# A comparison of maximum shift of a host atom, defect formation energy and density of states near the Fermi level across hydrogen interstitials in crystals that contain oxygen

The following table lists 12 hydrogen interstitials in crystals that contain oxygen together with their maximum shift of a host atom, defect formation energy and density of states near the Fermi level, values that were obtained from PBEsol calculations carried out in the unnamed plane-wave code.

| crystal | crystal structure | defect | max. shift of a host atom (Å) | defect formation energy (eV) | DOS within 0.4 eV of the Fermi level (states/eV per atom) |
|---|---|---|---|---|---|
| NaNiO2 | C2/m | H interstitial, cell of 37 atoms | 0.30 | 0.111 | 0.358 |
| TiIr2WO8 | Immm | H interstitial, cell of 25 atoms | 0.31 | 0.029 | 0.286 |
| Ir3SnO8 | P2/m | H interstitial, cell of 25 atoms | 0.27 | −0.056 | 0.359 |
| LaInO | P4/nmm | H interstitial, cell of 25 atoms | 0.26 | −0.140 | 0.389 |
| IrO2 | I4_1/amd | H interstitial, cell of 31 atoms | 0.31 | −0.174 | 0.480 |
| TiVO4 | P-42_1m | H interstitial, cell of 25 atoms | 0.27 | −0.284 | 0.377 |
| Hf6O | P-31c | H interstitial, cell of 43 atoms | 0.03 | −0.379 | 0.608 |
| TiIrO4 | Cmmm | H interstitial, cell of 25 atoms | 0.23 | −0.456 | 0.316 |
| Ba2FeBiO6 | Fm-3m | H interstitial, cell of 31 atoms | 0.40 | −0.473 | 0.358 |
| NbO | Pm-3m | H interstitial, cell of 25 atoms | 0.00 | −0.505 | 0.370 |
| IrBiO4 | C2/c | H interstitial, cell of 37 atoms | 0.40 | −0.904 | 0.522 |
| AlSi2O6 | C222 | H interstitial, cell of 37 atoms | 0.36 | −1.638 | 0.528 |

For the crystals considered here, knowing the defect formation energy says little about the maximum shift of a host atom, as no consistent relation between them can be seen.